Values of electron affinity, ionisation energy and minimum direct gap in films with (010) faces

For 10 films with (010) faces I have put together the electron affinity, ionisation energy and minimum direct gap below. None of these numbers are measured. They come from LAK calculations run in VASP 6.6.1. The crystal structures themselves had been relaxed beforehand with a different method, r2SCAN.

| crystal | crystal structure | film | electron affinity (eV) | ionisation energy (eV) | minimum direct gap (eV) |
|---|---|---|---|---|---|
| InAlN2(010) | Pna2_1 | 10.0 Å | 4.0 | 5.7 | 1.75 |
| AlGa2Sb2As(010) | Imm2 | 8.6 Å | 3.8 | 4.8 | 1.20 |
| BeCd4Te3Se2(010) | Cm | 8.6 Å | 3.6 | 5.8 | 2.13 |
| Sr3P4(010) | Fdd2 | 12.9 Å | 2.2 | 3.4 | 1.28 |
| SnSiO4(010) | Cmmm | 9.7 Å | 5.1 | 7.3 | 2.19 |
| CaCl2(010) | Pnnm | 19.2 Å | 2.3 | 8.2 | 6.01 |
| MgCd2Te2Se(010) | Cm | 11.2 Å | 3.6 | 5.9 | 2.27 |
| Al3AsPN(010) | Imm2 | 7.4 Å | 3.7 | 5.0 | 1.23 |
| Al5SbAs2P2(010) | Imm2 | 8.1 Å | 4.0 | 5.1 | 1.58 |
| Cd3Te2Se(010) | Imm2 | 13.5 Å | 4.0 | 5.6 | 1.64 |

The minimum direct gap and the ionisation energy mostly move together in this table, with a larger minimum direct gap usually meaning a higher ionisation energy. Compare Sr3P4(010) with AlGa2Sb2As(010): the minimum direct gap is 1.28 eV for Sr3P4(010) and 1.20 eV for AlGa2Sb2As(010), so Sr3P4(010) has the larger minimum direct gap. Even so, its ionisation energy of 3.4 eV is lower than the 4.8 eV of AlGa2Sb2As(010). CaCl2(010) has the largest minimum direct gap in the table, at 6.01 eV. The smallest minimum direct gap belongs to AlGa2Sb2As(010), at 1.20 eV.